Densities of states near the Fermi level of crystals of three elements

The densities of states near the Fermi level given here for 9 crystals of three elements were obtained by calculation, with PBE as the method and CP2K as the code. The geometries entering the workflow had already been relaxed using r2SCAN, not the method of the property calculations. The mean atomic mass is not a calculated result. It follows directly from the chemical formula.

| crystal | structure | DOS within 0.2 eV of the Fermi level (states/eV per atom) | mean atomic mass (u) |
|---|---|---|---|
| Zr2W3Si4 | C2/m | 0.57 | 94.03 |
| TaMo3N4 | P2/m | 0.48 | 65.60 |
| CuBiH4 | R-3m | 0.25 | 46.09 |
| NaPd4Sb2 | R-3m | 0.51 | 98.88 |
| Al4CuRu | I422 | 0.49 | 45.42 |
| InCuSn2 | P-6m2 | 0.42 | 103.95 |
| Pt6Si2Ge | P-6 | 0.20 | 144.36 |
| HfTi3N4 | Cmmm | 0.42 | 47.26 |
| V6SiAs | Pm-3 | 1.08 | 51.08 |

The highest density of states near the Fermi level in this set belongs to V6SiAs (1.08 states/eV per atom), and the lowest density of states near the Fermi level belongs to Pt6Si2Ge (0.20 states/eV per atom). Within this set of crystals, the density of states near the Fermi level does not depend on the mean atomic mass in any evident manner.